Minimum direct gap and volume per atom of crystals that contain chlorine

For 20 crystals that contain chlorine we calculated the minimum direct gap and volume per atom with PBE+D3, using CP2K. The results are collected in the table below.

```
crystal,structure,minimum direct gap (eV),volume per atom (Å³)
BiSbSe2Cl2,P2_1/m,1.44,28.4
LiAlCl4,P-4m2,1.65,20.1
CsRbIn2BrCl5,Imm2,1.76,34.0
Li2AuCl3,P-3m1,1.82,18.3
BiSCl,Pnma,1.83,26.5
Mg3Bi2S2Cl8,C2/m,1.96,25.2
Ca2NCl,P-3m1,2.33,19.2
Cd3Bi2S2Cl8,C2/m,2.65,26.8
Zn3Bi2S2Cl8,C2/m,2.68,24.4
Hg3Bi2S2Cl8,C2/m,2.85,27.5
BiCl3,P-31m,2.91,32.0
LiAgBrCl,P4/mmm,3.33,21.3
K2LuAgCl6,Fm-3m,3.92,28.8
MgCl2,rutile,4.16,22.5
MgZnCl4,C2/m,4.42,22.0
BaICl,half-Heusler,4.53,40.9
CsRbCl2,R-3m,4.71,41.9
Li3ClO,Pm-3m,5.14,11.3
LiCl,zinc blende,6.04,20.0
LiCl,rock salt,6.43,16.5
```

No clear trend links volume per atom to minimum direct gap in this set of crystals.